The values in the table were obtained from PBE calculations in CP2K and cover the density, density of states near the Fermi level and volume per atom of 9 crystals that contain niobium. The mean atomic mass in the table was not a result of the calculations but followed from the formula of each crystal.

```json
[
  {"crystal": "TaNb3As2N2", "structure": "Cm", "density (g/cm³)": 9.31, "mean atomic mass (u)": 80, "DOS within 0.2 eV of the Fermi level (states/eV per atom)": 0.21, "volume per atom (Å³)": 14.21},
  {"crystal": "NbAlRu2", "structure": "Heusler", "density (g/cm³)": 9.05, "mean atomic mass (u)": 81, "DOS within 0.2 eV of the Fermi level (states/eV per atom)": 0.08, "volume per atom (Å³)": 14.77},
  {"crystal": "ZrNb3WC5", "structure": "R3m", "density (g/cm³)": 8.98, "mean atomic mass (u)": 61, "DOS within 0.2 eV of the Fermi level (states/eV per atom)": 0.32, "volume per atom (Å³)": 11.35},
  {"crystal": "NbNi4", "structure": "I4/m", "density (g/cm³)": 8.94, "mean atomic mass (u)": 66, "DOS within 0.2 eV of the Fermi level (states/eV per atom)": 1.18, "volume per atom (Å³)": 12.17},
  {"crystal": "Nb2Mo4N3", "structure": "C2/m", "density (g/cm³)": 8.78, "mean atomic mass (u)": 68, "DOS within 0.2 eV of the Fermi level (states/eV per atom)": 0.64, "volume per atom (Å³)": 12.86},
  {"crystal": "Nb3Al2Mo3", "structure": "R32", "density (g/cm³)": 7.79, "mean atomic mass (u)": 78, "DOS within 0.2 eV of the Fermi level (states/eV per atom)": 0.99, "volume per atom (Å³)": 16.52},
  {"crystal": "ScNbInC", "structure": "P6_3mc", "density (g/cm³)": 6.48, "mean atomic mass (u)": 66, "DOS within 0.2 eV of the Fermi level (states/eV per atom)": 0.34, "volume per atom (Å³)": 16.97},
  {"crystal": "Nb2BiSbS4", "structure": "P-3m1", "density (g/cm³)": 6.10, "mean atomic mass (u)": 81, "DOS within 0.2 eV of the Fermi level (states/eV per atom)": 0.24, "volume per atom (Å³)": 21.94},
  {"crystal": "Nb2Se5", "structure": "I4/mmm", "density (g/cm³)": 3.41, "mean atomic mass (u)": 83, "DOS within 0.2 eV of the Fermi level (states/eV per atom)": 0.55, "volume per atom (Å³)": 40.38}
]
```

Of the crystals in the table, Nb2Se5 had the largest volume per atom, at 40.38 Å³, and ZrNb3WC5 the smallest volume per atom, at 11.35 Å³. The volume per atom and the density mostly ran in opposite directions: crystals with a larger volume per atom generally showed a lower density. Comparing TaNb3As2N2 with ZrNb3WC5 went against the tendency: the volume per atom of TaNb3As2N2 was larger (14.21 Å³ against 11.35 Å³), yet its density was higher (9.31 g/cm³ against 8.98 g/cm³). The mean atomic mass explained the result: 80 u for TaNb3As2N2 against 61 u for ZrNb3WC5. This difference more than made up for the larger volume per atom of TaNb3As2N2, so TaNb3As2N2 was the denser crystal. Another exception was found for NbAlRu2 and NbNi4. Although the volume per atom of NbAlRu2 was larger (14.77 Å³, compared with 12.17 Å³ for NbNi4), its density of 9.05 g/cm³ was higher than the 8.94 g/cm³ of NbNi4.